What follows is a table of 7 crystals that contain rubidium with their band gap and volume per atom, each value calculated with r2SCAN+SOC in the unnamed plane-wave code.

```
crystal   structure  band gap (eV)  volume per atom (Å³)
CsRbBr2      P4/mmm           4.91                 37.78
RbBr      CsCl type           4.79                 35.18
RbBiO2         R-3m           0.77                 18.62
RbBiTe2    P6_3/mmc           0.68                 39.43
Rb2LiAu3      P-3m1           0.26                 32.09
RbLi2Au3      P-3m1           0.00                 22.71
RbTlTe2    P6_3/mmc           0.00                 37.94
```

With a volume per atom of 37.78 Å³, CsRbBr2 is almost level with RbTlTe2 at 37.94 Å³, but the band gap is 4.91 eV for CsRbBr2 and 0.00 eV for RbTlTe2. Sorting the table by volume per atom does not bring the band gap into any recognisable order.